# Point defects in crystals that contain copper: outward shift of the neighbours, maximum shift of a host atom and defect formation energy

The table lists the outward shift of the neighbours, maximum shift of a host atom and defect formation energy of 8 point defects in crystals that contain copper, calculated with PET-MAD-S 1.6 in UPET.

\begin{tabular}{lrrrrr}
\hline
crystal & crystal structure & defect & mean outward shift of neighbours (Å) & max. shift of a host atom (Å) & defect formation energy (eV) \\
\hline
CuAsS & Pnma & S-on-Cu antisite, cell of 24 atoms & 0.189 & 0.57 & 2.248 \\
SrCu2Sb2 & P4/nmm & Cu-on-Sb antisite (5-fold site), cell of 30 atoms & -0.233 & 0.32 & 2.015 \\
AlCu & C2/m & Cu vacancy (site 2 of 3), cell of 29 atoms & -0.039 & 0.29 & 0.646 \\
Hf2CuSb3 & P-4m2 & Hf vacancy, cell of 23 atoms & 0.002 & 0.26 & 2.568 \\
CuO & P4\_2/mmc & Cu vacancy, cell of 31 atoms & 0.184 & 0.19 & 1.533 \\
Al4CuRu & P4/mmm & Al-on-Cu antisite, +0.75\% biaxial strain in the (001) plane, cell of 24 atoms & 0.121 & 0.12 & 0.835 \\
Sc3AlCu2 & P4/mmm & Al-on-Cu antisite, cell of 24 atoms & 0.056 & 0.11 & -0.314 \\
CuPt & R-3m & Pt-on-Cu antisite, cell of 32 atoms & 0.032 & 0.05 & -0.025 \\
\hline
\end{tabular}

At 2.568 eV, the defect formation energy of the Hf vacancy in Hf2CuSb3 is the highest in the table. That of the Al-on-Cu antisite in Sc3AlCu2, at −0.314 eV, is the lowest. The defect formation energy and the maximum shift of a host atom mostly rise together across the table. The Hf vacancy in Hf2CuSb3 has a higher defect formation energy than the Cu-on-Sb antisite in SrCu2Sb2 (2.568 eV against 2.015 eV). Its maximum shift of a host atom, at 0.26 Å, is nevertheless smaller than the 0.32 Å of the Cu-on-Sb antisite in SrCu2Sb2. Likewise, the Cu vacancy in CuO does not follow the tendency relative to the Cu vacancy in AlCu. Its defect formation energy is higher (1.533 eV against 0.646 eV), and its maximum shift of a host atom is nevertheless smaller (0.19 Å against 0.29 Å). The 3 crystals that contain aluminium have a mean defect formation energy of 0.389 eV. The others average 1.668 eV. Energies are for neutral defects and refer to the pure elements as the source and sink of atoms.